Calculated ionisation energy, electron affinity, surface energy and band gap of films that contain oxygen

Calculations with LDA, performed in Quantum ESPRESSO 7.5, provide the ionisation energy, electron affinity, surface energy and band gap of the 12 films that contain oxygen shown below.

```
crystal          crystal structure    film  ionisation energy (eV)  electron affinity (eV)  surface energy (J/m²)  band gap (eV)
ScZnAlO4(11-20)                R3m   8.0 Å                   6.132                     3.0                  1.433           3.14
GeO2(101)                   rutile   7.2 Å                   7.766                     6.6                  1.949           1.20
Zr2TeSO2(100)                 P2_1  17.4 Å                   5.530                     4.6                  1.086           0.97
RbLiO(11-20)              P6_3/mmc   5.1 Å                   2.966                     1.8                  0.548           1.19
Li3AlGa2O6(100)               C2/m  12.9 Å                   5.509                     3.3                  1.913           2.20
TiSiO4(010)                   Cmmm  12.5 Å                   7.946                     6.9                  1.291           1.04
ZrHfO4(100)                   Pmmn   5.3 Å                   4.857                     2.4                  2.047           2.47
ZrSO(001)                    P2_13   8.5 Å                   5.014                     3.1                  1.694           1.91
ZrO2(001)                   P2_1/c  10.3 Å                   7.331                     3.9                  1.802           3.47
SnO2(100)                 I4_1/amd   6.0 Å                   6.826                     5.5                  1.265           1.28
MgSiO3(001)                   Pnma   9.5 Å                   6.997                     3.4                  1.770           3.59
Al2CO(11-20)                 P-6m2   6.9 Å                   5.467                     3.1                  1.429           2.33
```

The highest ionisation energy belongs to TiSiO4(010) (7.946 eV), the lowest to RbLiO(11-20) (2.966 eV). Across the table, the electron affinity is usually larger where the ionisation energy is higher. Against this tendency, the electron affinity of ScZnAlO4(11-20) is smaller than that of Li3AlGa2O6(100), 3.0 eV as opposed to 3.3 eV, even though ScZnAlO4(11-20) has the higher ionisation energy of the two (6.132 eV as opposed to 5.509 eV).